This table lists the surface energy and mean nearest-neighbour distance of 10 films that contain nitrogen. All values were calculated with PBE in SIESTA 5.4.2.

\begin{tabular}{lrrrr}
\hline
crystal & crystal structure & film & surface energy (J/m²) & mean nearest-neighbour distance (Å) \\
\hline
Sr2N(11-20) & R-3m & 7.7 Å & 0.750 & 2.39 \\
InN(001) & rock salt & 7.0 Å & 0.796 & 2.34 \\
ScInN2(110) & P4/mmm & 11.5 Å & 0.930 & 2.26 \\
Ca2N(11-20) & R-3m & 7.1 Å & 0.964 & 2.24 \\
ScN(001) & rock salt & 4.5 Å & 1.264 & 2.14 \\
MoN(11-20) & WC type & 8.6 Å & 1.971 & 2.13 \\
HfTiN2(010) & Pmmn & 8.8 Å & 1.501 & 2.13 \\
HfTiN(100) & Cmmm & 3.5 Å & 2.215 & 2.12 \\
HfTi3N4(010) & C2/m & 4.6 Å & 2.923 & 2.06 \\
AlN(10-10) & wurtzite & 8.1 Å & 2.324 & 1.84 \\
\hline
\end{tabular}

The surface energy ranges from 0.750 J/m² for Sr2N(11-20) to 2.923 J/m² for HfTi3N4(010). Across the table, a higher surface energy tends to go with a smaller mean nearest-neighbour distance. HfTi3N4(010) and AlN(10-10) are an example where the tendency fails: the surface energy of HfTi3N4(010) is higher (2.923 J/m² against 2.324 J/m²), and still its mean nearest-neighbour distance, 2.06 Å, is larger than the 1.84 Å found for AlN(10-10). Averaging the surface energy over the 3 crystals that contain titanium gives 2.213 J/m². The same average over the other crystals gives 1.286 J/m².